## Minimum optical phonon frequency, Poisson's ratio and volume per atom of crystals of three elements

The table below contains 13 crystals of three elements. For each of them it gives the minimum optical phonon frequency, Poisson's ratio and volume per atom, which were calculated with SevenNet-l3i5 using SevenNet.

```json
[
  {"crystal": "Al2GaF9 (P4/mmm)", "min. optical phonon at Γ (cm⁻¹)": 84, "Poisson's ratio": 0.257, "volume per atom (Å³)": 12.7},
  {"crystal": "AlBN2 (R3m)", "min. optical phonon at Γ (cm⁻¹)": 280, "Poisson's ratio": 0.326, "volume per atom (Å³)": 8.4},
  {"crystal": "Ca2In2O5 (Pmm2)", "min. optical phonon at Γ (cm⁻¹)": 79, "Poisson's ratio": 0.329, "volume per atom (Å³)": 16.1},
  {"crystal": "Sr3MgO (Pm-3m)", "min. optical phonon at Γ (cm⁻¹)": 82, "Poisson's ratio": 0.265, "volume per atom (Å³)": 31.1},
  {"crystal": "Ca2In2O5 (I4/mmm)", "min. optical phonon at Γ (cm⁻¹)": -280, "Poisson's ratio": 0.296, "volume per atom (Å³)": 15.7},
  {"crystal": "Fe2Pd3Pt3 (P4mm)", "min. optical phonon at Γ (cm⁻¹)": 66, "Poisson's ratio": 0.358, "volume per atom (Å³)": 14.9},
  {"crystal": "AlGa5N6 (Cm)", "min. optical phonon at Γ (cm⁻¹)": 137, "Poisson's ratio": 0.266, "volume per atom (Å³)": 11.6},
  {"crystal": "Hg7SeS6 (R3m)", "min. optical phonon at Γ (cm⁻¹)": 15, "Poisson's ratio": 0.373, "volume per atom (Å³)": 27.6},
  {"crystal": "LaFeS3 (cubic perovskite)", "min. optical phonon at Γ (cm⁻¹)": -130, "Poisson's ratio": 0.380, "volume per atom (Å³)": 18.5},
  {"crystal": "Lu3In2P5 (C2/m)", "min. optical phonon at Γ (cm⁻¹)": 50, "Poisson's ratio": 0.346, "volume per atom (Å³)": 21.2},
  {"crystal": "ZrMoS8 (P422)", "min. optical phonon at Γ (cm⁻¹)": 77, "Poisson's ratio": 0.286, "volume per atom (Å³)": 19.7},
  {"crystal": "Ag2BC2 (I4/mmm)", "min. optical phonon at Γ (cm⁻¹)": 36, "Poisson's ratio": 0.443, "volume per atom (Å³)": 12.8},
  {"crystal": "Ta2Al3Ir (P6_3/mmc)", "min. optical phonon at Γ (cm⁻¹)": 52, "Poisson's ratio": 0.357, "volume per atom (Å³)": 15.6}
]
```

Looking at the Poisson's ratio and the minimum optical phonon frequency side by side, one tends to fall as the other rises. Compare Fe2Pd3Pt3 with Ca2In2O5 (I4/mmm). Although Fe2Pd3Pt3 has the higher Poisson's ratio (0.358, against 0.296 for Ca2In2O5 (I4/mmm)), its minimum optical phonon frequency of 66 cm⁻¹ is higher than the -280 cm⁻¹ of Ca2In2O5 (I4/mmm). The highest minimum optical phonon frequency in the table belongs to AlBN2, at 280 cm⁻¹. The lowest belongs to Ca2In2O5 (I4/mmm), at -280 cm⁻¹. If the table is split into the 4 crystals that contain aluminium and the rest, the mean minimum optical phonon frequency is 138 cm⁻¹ for the first group and -1 cm⁻¹ for the second. Some entries in the phonon frequency column are negative. These stand for imaginary frequencies, and they show that the structure, as given, is not stable.